Formation energy and maximum zone-centre phonon frequency without LO shift of crystals of space group Cm that contain selenium

The table lists formation energy and maximum zone-centre phonon frequency without LO shift for 8 crystals of space group Cm that contain selenium. All values were calculated with PBE in VASP 6.6.1.

| crystal | formation energy (eV/atom) | max. phonon at Γ, no LO shift (cm⁻¹) |
|---|---|---|
| Sb2Te2Se | -0.1668 | 176.48 |
| BiSb3Te5Se | -0.1693 | 164.46 |
| BiSb3Te3Se3 | -0.2129 | 177.48 |
| Zn2Hg3Te4Se | -0.2889 | 169.99 |
| Cd3TeSeS | -0.5549 | 249.25 |
| Mg2Hg2TeSe3 | -0.6537 | 274.46 |
| Mg2Cd2TeSe3 | -0.8567 | 277.72 |
| Mg2Zn2TeSe3 | -0.8817 | 288.59 |

Where the maximum zone-centre phonon frequency without LO shift is higher, the formation energy is usually lower. Compare Sb2Te2Se (maximum zone-centre phonon frequency without LO shift 176.48 cm⁻¹, formation energy -0.1668 eV/atom) with BiSb3Te5Se (maximum zone-centre phonon frequency without LO shift 164.46 cm⁻¹, formation energy -0.1693 eV/atom). Sb2Te2Se has the higher maximum zone-centre phonon frequency without LO shift, yet the higher formation energy. For the series Mg2Zn2TeSe3 288.59 cm⁻¹, Mg2Cd2TeSe3 277.72 cm⁻¹, Mg2Hg2TeSe3 274.46 cm⁻¹, one element is replaced by the next heavier member of its group each time. The maximum zone-centre phonon frequency without LO shift falls at every step. The maximum zone-centre phonon frequency without LO shift ranges from 164.46 cm⁻¹ for BiSb3Te5Se to 288.59 cm⁻¹ for Mg2Zn2TeSe3. Averaged over the 3 crystals that contain magnesium, the maximum zone-centre phonon frequency without LO shift is 280.26 cm⁻¹. Over the remaining crystals it is 187.53 cm⁻¹. Whether each of these crystals can be made is not shown by such calculations, and some are known only on paper.